The table below gives the volume per atom and minimum direct gap of 7 crystals of three elements, calculated with r2SCAN+rVV10 in the unnamed code.

```
crystal,volume per atom (Å³),minimum direct gap (eV)
HgPbI4 (R-3m),39.08,1.87
ZnPbS2 (P-6m2),27.69,0.75
TaSbO5 (Cmmm),18.31,1.19
GeSnO2 (P4mm),15.35,2.12
PbGeO3 (Cmcm),12.07,2.30
Si7GeC8 (R3m),10.49,3.16
ZrGe2O6 (P-31m),10.39,4.33
```

At 4.33 eV, the minimum direct gap of ZrGe2O6 is the largest in the table. The minimum direct gap of ZnPbS2, at 0.75 eV, is the smallest. Where the volume per atom is larger, the minimum direct gap is generally smaller. One departure from the tendency involves HgPbI4 and ZnPbS2. Although HgPbI4 has the larger volume per atom of the two, at 39.08 Å³ against 27.69 Å³, its minimum direct gap of 1.87 eV is larger than the 0.75 eV of ZnPbS2. The mean minimum direct gap is 2.98 eV for the 4 crystals that contain germanium and 1.27 eV for the remainder.